Recorded below are the minimum direct gap and ionisation energy of 15 sheets that contain selenium. Every value was calculated with LDA using GPAW.

| crystal | form | minimum direct gap (eV) | ionisation energy (eV) |
|---|---|---|---|
| Sc2Se3 | single layer | 1.7 | 6.33 |
| Al2SeS | 2 layers | 2.4 | 5.97 |
| BiSb3Se6 | single layer | 0.9 | 5.64 |
| MoSe2 | parallel, Se over Se | 1.6 | 5.55 |
| WSe2 | turned 180°, Se over a hollow | 1.7 | 5.29 |
| ZrHfSeS3 | single layer | 0.7 | 6.09 |
| ZrSe2 | 2 layers | 1.0 | 5.63 |
| AlSe | 4 layers | 2.3 | 5.52 |
| InSe | turned 180°, Se over a hollow | 1.1 | 5.72 |
| GaSe | parallel, Se over Ga | 1.6 | 5.64 |
| TaReSe4 | single layer | 1.3 | 5.49 |
| Zr2PtSe6 | single layer | 0.9 | 5.43 |
| ZrSn2Se6 | single layer | 0.7 | 5.96 |
| Y2TeSe2 | single layer | 1.5 | 5.97 |
| HfSe2 | 2 layers | 1.2 | 5.54 |

Similar values of ionisation energy need not imply similar values of minimum direct gap: AlSe and HfSe2 have 5.52 eV and 5.54 eV, but 2.3 eV and 1.2 eV. The ionisation energy and the minimum direct gap show no evident connection here. Dividing the table by whether the crystals contain zirconium gives a mean minimum direct gap of 0.8 eV for the 4 that do and 1.6 eV for those that do not.